What follows is a table of 10 crystals that contain rhodium. The mean nearest-neighbour distance and density in it were calculated at the PET-OMat-S level with UPET 0.3.1. Unlike the other columns, the mean atomic mass is simply worked out from the formula.

```
crystal         structure  mean nearest-neighbour distance (Å)  mean atomic mass (u)  density (g/cm³)
Co9Rh2Ir            P-62m                                2.491                 77.37           10.786
NiCuRhRu            F-43m                                2.561                 81.55           10.479
EuRhGe3              I4mm                                2.596                 94.55            7.818
YRh2          cubic Laves                                2.820                 98.24            9.121
HfRh3          Cu3Au type                                2.785                121.81           13.246
LuRh2         cubic Laves                                2.790                126.93           12.179
Mg2MnNi4RhC2       I4/mmm                                2.075                 46.53            6.717
Al3RhN              Pm-3m                                2.140                 39.57            5.324
Co4NiRh2             Imm2                                2.463                 71.46            9.957
Al5Rh4Ru             P4/m                                2.576                 64.76            7.983
```

As a rough rule, crystals with a higher density here also tend to have a higher mean atomic mass, though not in every case. For Co9Rh2Ir and YRh2, the density is 10.786 g/cm³ and 9.121 g/cm³, and the mean atomic mass is 77.37 u and 98.24 u. Here the crystal with the higher density has the lower mean atomic mass, against the tendency. Why is YRh2 less dense than Co9Rh2Ir when its atoms are heavier? Each atom takes up more space, 17.885 Å³ against 11.911 Å³, and that more than makes up for the extra mass. The density ranges from 5.324 g/cm³ for Al3RhN up to 13.246 g/cm³ for HfRh3.